### Distance to the site's neighbours and substitution energy computed for point defects in crystals that contain germanium

6 point defects in crystals that contain germanium were calculated with PBEsol in GPAW. The table gives their distance to the site's neighbours and substitution energy.

```
crystal,crystal structure,defect,mean distance to neighbours (Å),substitution energy (eV)
SiGe7,P3m1,"Al-doped, cell of 32 atoms",2.45,0.3
Si5Ge,C2/m,"C-doped, cell of 24 atoms",2.03,1.6
Si3Ge5,P3m1,"Al-doped, cell of 32 atoms",2.43,0.5
SiGe,Cm,"Ga-doped, cell of 32 atoms",2.43,0.4
SiGe3C,R3m,"Al-doped, cell of 40 atoms",2.40,0.4
Ba2Ge,Pnma,"Al-doped, cell of 24 atoms",3.59,1.6
```

The distance to the site's neighbours is largest for Al-doped Ba2Ge at 3.59 Å and smallest for C-doped Si5Ge at 2.03 Å. Knowing the distance to the site's neighbours of an entry says little about its substitution energy in this table. Energies are given for neutral defects, with atoms exchanged with the pure elements.